## Films that contain silicon: surface energy and mean nearest-neighbour distance

The table below lists the surface energy and mean nearest-neighbour distance of 14 films that contain silicon, as calculated with PET-OMat-S in UPET.

```
crystal         crystal structure    film  surface energy (J/m²)  mean nearest-neighbour distance (Å)
Cr3Si(110)                  Fm-3m   6.0 Å                   2.27                                 2.45
RuSi(001)                   P2_13   7.0 Å                   2.10                                 2.44
HfNi2Si2(100)              I4/mmm   3.7 Å                   1.98                                 2.34
WSiC2(11-20)               P6_3mc   4.7 Å                   1.98                                 1.88
IrSi(001)                    Pnma  12.6 Å                   1.93                                 2.39
WMoSi3Ge(110)                P4mm   4.6 Å                   1.83                                 2.53
NbSiC2(11-20)                P3m1   8.0 Å                   1.75                                 1.92
VPtSi(110)           half-Heusler   8.2 Å                   1.69                                 2.47
WMoSi2Ge2(100)               C2/m   8.0 Å                   1.63                                 2.59
CoSi2(110)               fluorite   7.5 Å                   1.62                                 2.31
ZrCuSiAs(100)              P4/nmm   5.5 Å                   1.60                                 2.53
Mn2SiGe(100)                 P2_1   4.6 Å                   1.43                                 2.41
TaSi(0001)               P6_3/mmc   4.9 Å                   1.36                                 2.54
Si3C(11-20)                   R3m   5.1 Å                   1.08                                 1.98
```

The surface energy ranges from 1.08 J/m² for Si3C(11-20) to 2.27 J/m² for Cr3Si(110). The table offers no clear connection between the mean nearest-neighbour distance of a crystal and its surface energy. Cr3Si(110) and VPtSi(110) have nearly the same mean nearest-neighbour distance, 2.45 Å and 2.47 Å, yet clearly different values of surface energy, 2.27 J/m² and 1.69 J/m².